# Young's modulus, minimum optical phonon frequency and bulk modulus for a set of crystals of space group C2/m

The table below lists Young's modulus, minimum optical phonon frequency and bulk modulus for 8 crystals of space group C2/m, all calculated at the MACE-MPA-0 level with MACE.

```
crystal    Young's modulus (GPa)  min. optical phonon at Γ (cm⁻¹)  bulk modulus (GPa)
WMo3                       325.8                              131                 325
Zr2TiSiO8                  269.5                             -138                 212
HfNb5N6                    259.6                               48                 288
Ti2Mo5                     214.9                              133                 241
Ca2SnPbO6                  153.0                              -60                 136
LaMg2TaO6                  123.4                             -132                 126
TiRuSb2O6                   93.7                             -259                 115
Li2ScBiS4                   56.5                               66                  43
```

- As a rule, a higher Young's modulus goes along with a higher bulk modulus in this table.
- The trend does not hold for Zr2TiSiO8 and HfNb5N6. Although Zr2TiSiO8 has the higher Young's modulus (269.5 GPa against 259.6 GPa), its bulk modulus is lower: 212 GPa against 288 GPa.
- For Young's modulus, the range runs from 56.5 GPa for Li2ScBiS4 up to 325.8 GPa for WMo3.

In the phonon table, negative frequencies stand for imaginary ones. Where they appear, the structure is not stable in this form. These calculations leave open whether all the crystals can be made, and some are known only on paper.